The volume per atom and net spin moment per atom of 9 crystals that contain barium are shown below. They were computed with VASP 6.6.1 at the PBE level. The mean atomic mass was not computed in the calculations. It is derived from the formula. Calculations with PBE usually overestimate volumes slightly. This makes the densities slightly too low.

| crystal | structure | volume per atom (Å³) | net moment per atom (μB) | mean atomic mass (u) |
|---|---|---|---|---|
| Ba3FeSb3 | Cmce | 38.3 | 0.00 | 119 |
| Ba3Ni4Sn8 | C2/m | 25.1 | 0.00 | 106 |
| BaCoGe2 | Pnma | 23.8 | 0.00 | 85 |
| KBa4Fe10As10 | I4/m | 20.2 | 0.00 | 76 |
| BaFe4B | Pnma | 14.6 | 1.36 | 62 |
| BaCaRuO4 | I4mm | 14.2 | 0.12 | 49 |
| Ba2ZrMnO6 | P4/mmm | 13.7 | 0.30 | 52 |
| BaFeCO2 | P4/mmm | 13.1 | 0.34 | 47 |
| BaRu2SnO6 | P4/mmm | 12.8 | 0.29 | 55 |

The table shows a tendency. The larger the volume per atom, the smaller the net spin moment per atom, in most cases. BaFe4B goes against this tendency when set beside BaRu2SnO6. Its volume per atom is larger (14.6 Å³ against 12.8 Å³). Its net spin moment per atom is larger (1.36 μB against 0.29 μB).